This entry gives shear modulus, minimum direct gap and bulk modulus for 6 crystals that contain boron. The values come from WC calculations in GPAW.

```
crystal            shear modulus (GPa)  minimum direct gap (eV)  bulk modulus (GPa)
BP (wurtzite)                      164                     2.72               170.3
BP (zinc blende)                   164                     3.40               169.9
GaB3P4 (P-43m)                     108                     0.23               139.4
AlB2AsP2 (I-4m2)                    88                     0.58               124.2
GaBP2 (P-4m2)                       80                     0.62               118.4
AlGaB2As4 (P-42m)                   63                     0.61                96.6
```

The highest bulk modulus is that of BP (wurtzite), at 170.3 GPa. The lowest bulk modulus is that of AlGaB2As4, at 96.6 GPa. Bulk modulus and shear modulus tend to rise together. Where the bulk modulus is higher, the shear modulus is mostly higher. The 3 crystals that contain gallium have a mean bulk modulus of 118.1 GPa. The others have a mean bulk modulus of 154.8 GPa.